# Lattice parameter a and density for crystals of space group Pmm2 that contain phosphorus

The table holds calculated lattice parameter a and density. It covers 15 crystals of space group Pmm2 that contain phosphorus. The method is PBE, and the program is the unnamed code. Mean atomic masses were not calculated by the method. They are taken from the formula.

| crystal | a (Å) | density (g/cm³) | mean atomic mass (u) |
|---|---|---|---|
| AlGaPN | 3.51 | 3.8 | 35.42 |
| B4SbAs2P | 3.43 | 5.0 | 43.23 |
| Fe2Co3NiP4 | 3.14 | 6.7 | 47.11 |
| Ba2GaPO6 | 3.69 | 5.6 | 47.14 |
| Co3Ni3P4 | 3.17 | 6.7 | 47.68 |
| AlGaAsP | 3.97 | 3.8 | 50.65 |
| Al2In2AsP3 | 4.09 | 3.9 | 56.43 |
| Ni3Ru3P4 | 3.31 | 7.7 | 60.32 |
| AlInAsP | 4.11 | 4.1 | 61.92 |
| YGaIn2P4 | 3.89 | 5.1 | 64.02 |
| Ga4SbAs2P | 4.10 | 4.9 | 72.68 |
| AlIn3As2P2 | 4.21 | 4.6 | 72.90 |
| SrHgPCl | 4.49 | 5.0 | 88.66 |
| SrHgPBr | 4.54 | 5.2 | 99.77 |
| SrHgPI | 4.60 | 5.2 | 111.52 |

The lattice parameters a mostly follow the mean atomic masses. A crystal with a higher mean atomic mass usually has a larger lattice parameter a. Compare Co3Ni3P4 with AlGaPN. The mean atomic mass of Co3Ni3P4, 47.68 u, is higher than the 35.42 u of AlGaPN. The lattice parameter a of Co3Ni3P4, 3.17 Å, is smaller than the 3.51 Å of AlGaPN. This goes against the tendency. The 3 crystals that contain nickel have a mean lattice parameter a of 3.21 Å. The others have a mean of 4.05 Å. The series SrHgPCl 4.49 Å, SrHgPBr 4.54 Å, SrHgPI 4.60 Å replaces one element by the next one down its group. Each step raises the lattice parameter a. The lattice parameter a ranges from 3.14 Å for Fe2Co3NiP4 to 4.60 Å for SrHgPI.

Compared with measurement, PBE usually gives slightly larger volumes. This makes the densities slightly smaller.